Calculated values: band gap and effective electron mass of crystals that contain barium

The following 8 crystals that contain barium are shown with band gap and effective electron mass. The calculations used PBEsol+U and were run in SIESTA 5.4.2.

```json
[
  {"crystal": "Ba2TiSnO6", "structure": "P4/mmm", "band gap (eV)": 1.6, "electron mass (mₑ)": 0.287},
  {"crystal": "BaSrCu2S2F2", "structure": "P4mm", "band gap (eV)": 2.1, "electron mass (mₑ)": 0.399},
  {"crystal": "BaSrCu4O4", "structure": "I-4m2", "band gap (eV)": 2.0, "electron mass (mₑ)": 0.526},
  {"crystal": "BaSrZrTiO6", "structure": "F-43m", "band gap (eV)": 2.5, "electron mass (mₑ)": 0.574},
  {"crystal": "BaCaTi2O6", "structure": "P4/mmm", "band gap (eV)": 2.1, "electron mass (mₑ)": 0.601},
  {"crystal": "BaSrTi2O6", "structure": "P4/mmm", "band gap (eV)": 2.1, "electron mass (mₑ)": 0.615},
  {"crystal": "Ba2SrHfTi2O9", "structure": "Cmmm", "band gap (eV)": 2.4, "electron mass (mₑ)": 0.646},
  {"crystal": "Ba2SrHf2TiO9", "structure": "Cmmm", "band gap (eV)": 2.7, "electron mass (mₑ)": 0.666}
]
```

The band gap ranges from 1.6 eV for Ba2TiSnO6 to 2.7 eV for Ba2SrHf2TiO9. A larger band gap goes with a larger effective electron mass in most cases here. BaSrZrTiO6 and BaSrTi2O6 go against this. The band gap of BaSrZrTiO6 is larger, 2.5 eV against 2.1 eV. Yet its effective electron mass is smaller, 0.574 mₑ against 0.615 mₑ.